Results for crystals of space group R3m: formation energies

Using CP2K 2026.2 with PBE, we computed the formation energies of 13 crystals of space group R3m. The table gives the values. The mean atomic mass needed no calculation beyond the formula.

```
crystal     mean atomic mass (u)  formation energy (eV/atom)
ZnAl2O4                       26                      -2.466
YSc4Al2N7                     30                      -1.653
ScAl2InN4                     34                      -0.889
ScInO3                        42                      -2.463
Ga2In3N5                      55                      -0.070
ZrNbSiN                       57                      -0.861
Cu5Se2S3                      57                      -0.183
TiSn3TeS7                     63                      -0.456
In5B2As3P4                    67                       0.144
HfTi2Ta2N5                    71                      -1.494
In5AsP4                       77                      -0.264
HfGe2Sn                      111                       0.266
HgSnBi2                      184                       0.120
```

- The formation energy ranged from -2.466 eV/atom for ZnAl2O4 to 0.266 eV/atom for HfGe2Sn.
- Crystals with a higher mean atomic mass mostly had a higher formation energy as well, though not in every case.
- HfTi2Ta2N5 and Ga2In3N5 went against the tendency. The mean atomic mass was higher for HfTi2Ta2N5 (71 u) than for Ga2In3N5 (55 u), while the formation energy of HfTi2Ta2N5 (-1.494 eV/atom) was lower than that of Ga2In3N5 (-0.070 eV/atom).
- For the 3 crystals that contain aluminium, the mean formation energy came to -1.669 eV/atom, compared with -0.526 eV/atom for the others.

Whether all of these crystals can actually be made was not shown by the calculations, and some exist only on paper.